**Table of change in volume per atom and distance to the site's neighbours for point defects in crystals that contain nitrogen**

The table lists the change in volume per atom and distance to the site's neighbours of 13 point defects in crystals that contain nitrogen, calculated with MACE-MPA-0 in MACE 0.3.16.

| crystal | crystal structure | defect | change in volume (%) | mean distance to neighbours (Å) |
|---|---|---|---|---|
| Si2GeN4 | Imma | 6.25% C | 1.0 | 1.897 |
| SiN2 | Pa-3 | W-doped, cell of 48 atoms | 2.3 | 2.046 |
| GaAl3N4 | Pm | 8.33% Sc | 1.9 | 2.065 |
| AlN | rock salt | Zr-doped, cell of 54 atoms | 2.8 | 2.139 |
| TaWN2 | Pmm2 | 16.7% C | 0.8 | 2.194 |
| AlGa3P2N2 | P3m1 | Mg-doped, cell of 32 atoms | 0.9 | 2.199 |
| Ga2InN3 | P3m1 | Pb-doped, cell of 36 atoms | 1.1 | 2.219 |
| HfN | NiAs type | 5.56% Zr, −3% biaxial strain in the (0001) plane | 0.1 | 2.268 |
| ZrTiCN | R3m | Sn-doped, cell of 28 atoms | 0.2 | 2.295 |
| Hf2TiN3 | P2_1/m | 25% Zr | 0.7 | 2.295 |
| Ti3CrN4 | Pm-3m | Bi-doped, cell of 32 atoms | 6.4 | 2.309 |
| Al3In3P2N4 | P3m1 | 11.1% Ge | 2.1 | 2.439 |
| Zr2HfCN2 | P-3m1 | P-doped, cell of 24 atoms | 2.9 | 2.449 |

No clear relation between the distance to the site's neighbours and the change in volume per atom is seen in this table.